# Crystals of the Cu3Au type, calculated Fermi velocity and lattice parameter a

The Fermi velocity and lattice parameter a of 8 crystals of the Cu3Au type in this table come from PBE+rVV10L calculations in VASP.

```
crystal  mean Fermi velocity (×10⁵ m/s)  a (Å)
La3In                              2.93  5.040
AuSn3                              9.06  4.612
InPt3                              3.83  4.033
AgPt3                              4.14  3.981
AuPd3                              2.88  3.972
GaPt3                              3.42  3.927
ZnPt3                              4.33  3.915
Cu3Au                              8.54  3.762
```

The Fermi velocity is highest for AuSn3, at 9.06 ×10⁵ m/s, and lowest for AuPd3, at 2.88 ×10⁵ m/s. Here the Fermi velocity says little about the lattice parameter a. A similar Fermi velocity need not mean a similar lattice parameter a. La3In has 2.93 ×10⁵ m/s and 5.040 Å, AuPd3 has 2.88 ×10⁵ m/s and 3.972 Å. Averaged over the 3 crystals that contain gold, the Fermi velocity is 6.83 ×10⁵ m/s. The remaining crystals average 3.73 ×10⁵ m/s.